**Volume per atom and shear modulus in crystals that contain antimony, calculated values**

For 15 crystals that contain antimony, the table gives the volume per atom and shear modulus as calculated with MACE-MPA-0 using MACE. Mean atomic masses come from the chemical formulas, not from the calculations.

```json
[
  {"crystal": "Ba3SrSb2 (Immm)", "volume per atom (Å³)": 42.191, "shear modulus (GPa)": 12.83, "mean atomic mass (u)": 123.86},
  {"crystal": "Al2In5Sb7 (R3m)", "volume per atom (Å³)": 34.251, "shear modulus (GPa)": 18.47, "mean atomic mass (u)": 105.74},
  {"crystal": "GaIn2Sb3 (Imm2)", "volume per atom (Å³)": 33.863, "shear modulus (GPa)": 20.30, "mean atomic mass (u)": 110.77},
  {"crystal": "HgGeSb2 (R3m)", "volume per atom (Å³)": 33.366, "shear modulus (GPa)": 9.75, "mean atomic mass (u)": 129.19},
  {"crystal": "In3AgSb2Se2 (P-4m2)", "volume per atom (Å³)": 32.619, "shear modulus (GPa)": 13.73, "mean atomic mass (u)": 106.72},
  {"crystal": "AlGaInSb3 (Cm)", "volume per atom (Å³)": 31.759, "shear modulus (GPa)": 22.68, "mean atomic mass (u)": 96.13},
  {"crystal": "Al2SbAs (Cm)", "volume per atom (Å³)": 26.307, "shear modulus (GPa)": 28.43, "mean atomic mass (u)": 62.66},
  {"crystal": "Al6Sb2As3P (Cm)", "volume per atom (Å³)": 24.672, "shear modulus (GPa)": 32.01, "mean atomic mass (u)": 55.10},
  {"crystal": "Ca4SbPO (Cmcm)", "volume per atom (Å³)": 24.345, "shear modulus (GPa)": 33.49, "mean atomic mass (u)": 47.01},
  {"crystal": "ZrZn4Sb2P2 (P4/mmm)", "volume per atom (Å³)": 22.313, "shear modulus (GPa)": 24.78, "mean atomic mass (u)": 73.13},
  {"crystal": "TaBe2SbAs4 (Pmm2)", "volume per atom (Å³)": 22.260, "shear modulus (GPa)": 19.97, "mean atomic mass (u)": 77.55},
  {"crystal": "AuPd2SnSb (P3m1)", "volume per atom (Å³)": 20.293, "shear modulus (GPa)": 7.96, "mean atomic mass (u)": 130.06},
  {"crystal": "Fe3WSb4 (P2/m)", "volume per atom (Å³)": 18.664, "shear modulus (GPa)": 48.00, "mean atomic mass (u)": 104.80},
  {"crystal": "Li9SbAs2 (Immm)", "volume per atom (Å³)": 15.555, "shear modulus (GPa)": 28.47, "mean atomic mass (u)": 27.84},
  {"crystal": "B4SbAsP2 (Pmm2)", "volume per atom (Å³)": 13.785, "shear modulus (GPa)": 66.12, "mean atomic mass (u)": 37.73}
]
```

In most cases, a crystal with a higher mean atomic mass has a lower shear modulus. Compared with Al2SbAs, Fe3WSb4 has the higher mean atomic mass (104.80 u against 62.66 u) and still the higher shear modulus (48.00 GPa against 28.43 GPa). A further exception: GaIn2Sb3 has a higher mean atomic mass than Al2In5Sb7 (110.77 u against 105.74 u), while the shear modulus of GaIn2Sb3 (20.30 GPa) is higher than that of Al2In5Sb7 (18.47 GPa). At 66.12 GPa, the shear modulus of B4SbAsP2 is the highest in the table. That of AuPd2SnSb, at 7.96 GPa, is the lowest. For Al2In5Sb7 and Fe3WSb4, the mean atomic mass is close, at 105.74 u and 104.80 u. The shear modulus, at 18.47 GPa and 48.00 GPa, is not. The 4 crystals that contain phosphorus have a mean shear modulus of 39.10 GPa. The others average 20.96 GPa. These calculations say nothing about whether every crystal listed can be made, and some are known only on paper.